Computed maximum atomic spin moment and band gap: crystals of three elements

We calculated the maximum atomic spin moment and band gap for 7 crystals of three elements and collected the results in the table below. The method was PBEsol+U, and the program was Quantum ESPRESSO. We did not relax the structures in this step. They had already been relaxed with r2SCAN. The mean atomic mass depended only on the formula, so it was not part of the calculated results.

```
crystal  structure  max. spin moment of an atom (μB)  mean atomic mass (u)  band gap (eV)
MnCdTe2        R3m                               4.5                105.64            0.6
MnCdSe2        R3m                               4.4                 81.32            0.3
MnWO4         P2/c                               4.1                 50.46            1.6
Rb2MnF6      Fm-3m                               2.5                 37.76            3.1
Rb2VF6       Fm-3m                               0.8                 37.32            0.0
TiVF6        Fm-3m                               2.1                 26.60            1.0
Na2CuF4     P2_1/c                               0.8                 26.50            3.0
```

The mean atomic mass and the maximum atomic spin moment tended to move together. Crystals whose mean atomic mass was higher mostly had a maximum atomic spin moment that was larger. The trend did not hold for every pair. Rb2VF6 had the higher mean atomic mass (37.32 u against 26.60 u), yet its maximum atomic spin moment (0.8 μB) was smaller than that of TiVF6 (2.1 μB). Rb2MnF6 and Rb2VF6 had nearly the same mean atomic mass (37.76 u and 37.32 u), but their maximum atomic spin moment differed clearly: 2.5 μB against 0.8 μB.